### Calculated maximum lasting d-shell moment, quasiparticle mass enhancement and maximum instantaneous d-shell moment, crystals that contain iridium

Runs in w2dynamics with PBEsol+DMFT gave the maximum lasting d-shell moment, quasiparticle mass enhancement and maximum instantaneous d-shell moment of the 16 crystals that contain iridium listed in the table. The crystal structures had been relaxed with PBEsol before these calculations. DMFT describes the paramagnet at 600 K. Unlike the other columns, the mean atomic mass followed directly from the formula.

```
crystal               max. lasting moment of a d shell (μB)  mass enhancement  mean atomic mass (u)  max. instantaneous moment of a d shell (μB)
LiCuIr2O6 (R3)                                        0.949             1.022                 55.09                                          1.0
PtIrMo6 (Pm-3)                                        0.117             1.123                120.38                                          1.8
Ni2Ir7 (P-31m)                                        0.146             1.157                162.55                                          1.1
BaTiGaIr (F-43m)                                      0.121             1.163                111.78                                          1.7
TaAlCoIr (P4mm)                                       0.174             1.170                114.77                                          1.4
CoIr2Ru (Cm)                                          0.570             1.478                136.11                                          1.6
MnFeIr6 (P4/mmm)                                      1.090             1.664                158.01                                          2.3
AlCoNiIr (Pmmm)                                       0.710             1.750                 84.21                                          1.6
Fe2Ni2Ir5Si (P4/mmm)                                  1.200             1.869                121.83                                          2.1
Co2NiIr (P4/mmm)                                      0.731             1.934                 92.19                                          1.6
Mn3FeIr12 (Im-3m)                                     1.491             1.953                157.96                                          2.5
MnIr5 (Cmmm)                                          1.693             1.976                169.34                                          2.6
MnIr3 (Cu3Au type)                                    1.706             2.388                157.90                                          2.6
Ni3Ag4Ir (R3m)                                        0.504             2.407                 99.97                                          1.0
Mn2Ir7 (P-31m)                                        1.842             2.474                161.71                                          2.7
MnIr (P4/mmm)                                         1.773             3.461                123.58                                          2.6
```

The largest quasiparticle mass enhancement in the table was found for MnIr, at 3.461. The smallest quasiparticle mass enhancement was that of LiCuIr2O6, at 1.022. Crystals with a larger quasiparticle mass enhancement mostly had a larger maximum lasting d-shell moment as well. Against this tendency, the maximum lasting d-shell moment of Ni3Ag4Ir (0.504 μB) was smaller than that of MnFeIr6 (1.090 μB), even though Ni3Ag4Ir had the larger quasiparticle mass enhancement (2.407 against 1.664). Another exception was found for TaAlCoIr and LiCuIr2O6. TaAlCoIr showed a larger quasiparticle mass enhancement than LiCuIr2O6, 1.170 against 1.022, while its maximum lasting d-shell moment was smaller, 0.174 μB against 0.949 μB. Similar quasiparticle mass enhancement did not mean similar maximum lasting d-shell moment here. For MnIr3 and Ni3Ag4Ir the quasiparticle mass enhancement was 2.388 and 2.407, while the maximum lasting d-shell moment was 1.706 μB and 0.504 μB.